## A table of formation energies for crystals of space group Pna2_1

Below are 6 crystals of space group Pna2_1 with their formation energies, calculated with LDA using Quantum ESPRESSO 7.5. The mean atomic mass is set by the formula alone, not by the calculations.

| crystal | formation energy (eV/atom) | mean atomic mass (u) |
|---|---|---|
| LiGaO2 | −2.32 | 27 |
| MgSiN2 | −1.53 | 20 |
| ZnSiN2 | −1.13 | 30 |
| ZnGeN2 | −0.50 | 42 |
| MgSiP2 | −0.43 | 29 |
| MgSiAs2 | −0.30 | 51 |

The formation energy mostly goes up with the mean atomic mass. The tendency does not hold for LiGaO2 and MgSiN2. With 27 u, LiGaO2 has a higher mean atomic mass than MgSiN2 (20 u), while its formation energy, −2.32 eV/atom, is lower than that of MgSiN2 (−1.53 eV/atom). Along MgSiN2 −1.53 eV/atom, MgSiP2 −0.43 eV/atom, MgSiAs2 −0.30 eV/atom, where only one element changes down its group, the formation energy climbs step by step. Of all entries, MgSiAs2 has the highest formation energy (−0.30 eV/atom) and LiGaO2 the lowest formation energy (−2.32 eV/atom).